Calculated values (MACE-MPA-0, MACE 0.3.16) of the Poisson's ratio, elastic constant C33, volume per atom and bulk modulus are tabulated for 10 crystals that contain tungsten.

| crystal | structure | Poisson's ratio | C33 (GPa) | volume per atom (Å³) | bulk modulus (GPa) |
|---|---|---|---|---|---|
| HfCr2WN4 | P3m1 | 0.32 | 474 | 9.8 | 262 |
| Co3AgW2 | R-3m | 0.32 | 335 | 13.3 | 235 |
| Ta2Co9W | R3m | 0.30 | 422 | 12.0 | 243 |
| CrWMo2N4 | P3m1 | 0.30 | 799 | 9.7 | 409 |
| TaWSb2 | P-6m2 | 0.35 | 215 | 20.3 | 161 |
| HfTa2WC4 | R3m | 0.27 | 579 | 11.2 | 361 |
| TaW2 | I4/mmm | 0.33 | 545 | 16.7 | 326 |
| TaW2N3 | P-62c | 0.33 | 765 | 10.1 | 440 |
| WAs2 | I4/mmm | 0.40 | 136 | 17.8 | 141 |
| W2Si3Ge | P4mm | 0.23 | 535 | 13.9 | 272 |

A tendency is seen for the elastic constant C33 to be higher in crystals whose bulk modulus is higher. Against the tendency, the elastic constant C33 of TaW2N3 is lower than that of CrWMo2N4 (765 GPa against 799 GPa), although TaW2N3 has the higher bulk modulus (440 GPa against 409 GPa). The 3 crystals that contain nitrogen have a mean elastic constant C33 of 679 GPa, the others one of 395 GPa. Calculations of this kind do not show whether all of these crystals can be made. Some of them exist only on paper.